**Crystals that contain carbon: densities of states near the Fermi level**

Below are the densities of states near the Fermi level of 9 crystals that contain carbon. We calculated them with PBEsol, using FLEUR. The structures were relaxed beforehand with r2SCAN. Unlike the other values, the mean atomic mass is simply worked out from the formula.

| crystal | structure | DOS within 0.2 eV of the Fermi level (states/eV per atom) | mean atomic mass (u) |
|---|---|---|---|
| Mo2C | P-31m | 0.7 | 67.97 |
| Zr2VC3 | P-3m1 | 0.4 | 44.90 |
| SiC | WC type | 0.3 | 20.05 |
| Ge3C | P-4m2 | 0.1 | 57.48 |
| TiAlWC | P-6m2 | 0.5 | 67.67 |
| Li6CS | P-6m2 | 0.1 | 10.71 |
| Li6SeC | P-6m2 | 0.1 | 16.58 |
| Ta2VC3 | P-3m1 | 0.4 | 74.81 |
| Zr3C | R-3c | 0.9 | 71.42 |

Compare the density of states near the Fermi level with the mean atomic mass. In most cases the crystal whose density of states near the Fermi level is higher also has the higher mean atomic mass. Mo2C and Ta2VC3 break the pattern. With 0.7 states/eV per atom against 0.4 states/eV per atom, Mo2C has the higher density of states near the Fermi level. Its mean atomic mass of 67.97 u is lower than the 74.81 u of Ta2VC3. The same happens with SiC and Ge3C. Of the two, SiC has the higher density of states near the Fermi level: 0.3 states/eV per atom as against 0.1 states/eV per atom. But the mean atomic mass of SiC is lower than that of Ge3C, at 20.05 u as against 57.48 u.